# Crystals that contain antimony: maximum zone-centre phonon frequency without LO shift and effective hole mass

Using r2SCAN in the unnamed code, we calculated the maximum zone-centre phonon frequency without LO shift and effective hole mass of 9 crystals that contain antimony, and the results are listed below.

```
crystal       structure  max. phonon at Γ, no LO shift (cm⁻¹)  hole mass (mₑ)
AlGaIn2Sb3As         Cm                                325.31            0.08
Al3GaInSb5          R3m                                327.42            0.15
Ca6BiSbN2         Fm-3m                                423.20            0.19
Al4Sb3As          P-43m                                357.33            0.21
Al2Ga2SbP3         Amm2                                415.70            0.22
ZnAlSbTe            R3m                                320.22            0.22
Al3SbAs2          I-4m2                                374.24            0.24
Al2SbP             P3m1                                415.51            0.28
Na2SrCdSb2       Pmc2_1                                190.98            0.58
```

The table spans maximum zone-centre phonon frequency without LO shift values from 190.98 cm⁻¹ for Na2SrCdSb2 up to 423.20 cm⁻¹ for Ca6BiSbN2. For these crystals, maximum zone-centre phonon frequency without LO shift and effective hole mass do not follow each other in any clear way.